**Computed volume per atom, formation energy and minimum optical phonon frequency of crystals of three elements**

Calculated volume per atom, formation energy and minimum optical phonon frequency for 13 crystals of three elements are given in the table. The calculations used PET-MAD-S 1.6 as implemented in UPET. Unlike the other columns, the mean atomic mass is taken from the formula rather than from any calculation.

| crystal | structure | mean atomic mass (u) | volume per atom (Å³) | formation energy (eV/atom) | min. optical phonon at Γ (cm⁻¹) |
|---|---|---|---|---|---|
| ZnPbS2 | I4/mcm | 84.17 | 21.03 | -0.70 | -58 |
| AlInBi2 | Pmmm | 139.94 | 27.86 | 0.16 | -27 |
| CsSbSe2 | P2/c | 103.15 | 39.97 | -0.83 | 22 |
| GaIn5Sb6 | P3m1 | 114.53 | 33.98 | -0.22 | 22 |
| Pb3SeS2 | C2/m | 127.45 | 27.67 | -0.70 | 23 |
| Al4Bi3As | P-4m2 | 101.22 | 29.78 | -0.11 | 47 |
| TiWSn4 | Fdd2 | 117.76 | 21.22 | 0.04 | 54 |
| Si10Ge5Pb | P1 | 53.20 | 22.00 | 0.08 | 55 |
| LuZrAu4 | C2/m | 175.68 | 19.25 | -0.76 | 68 |
| KHCl2 | I4/mcm | 27.75 | 23.46 | -1.43 | 74 |
| Ga4AsP3 | Pmm2 | 55.84 | 20.84 | -0.50 | 81 |
| InCuAu | half-Heusler | 125.11 | 20.16 | 0.01 | 106 |
| BaCa2F6 | Immm | 36.83 | 15.49 | -4.20 | 110 |

There is a general tendency for the volume per atom to be smaller in crystals whose minimum optical phonon frequency is higher, with some departures. This does not hold for Al4Bi3As and ZnPbS2. Although the minimum optical phonon frequency of Al4Bi3As is higher (47 cm⁻¹ compared with -58 cm⁻¹), its volume per atom is larger (29.78 Å³ compared with 21.03 Å³).

The minimum optical phonon frequency ranges from -58 cm⁻¹ for ZnPbS2 to 110 cm⁻¹ for BaCa2F6. Of the crystals listed, 3 contain lead. Their mean minimum optical phonon frequency is 7 cm⁻¹, while the others have a mean of 56 cm⁻¹. In the table above, negative phonon frequencies denote imaginary frequencies. An imaginary frequency indicates that the structure is not stable in this form.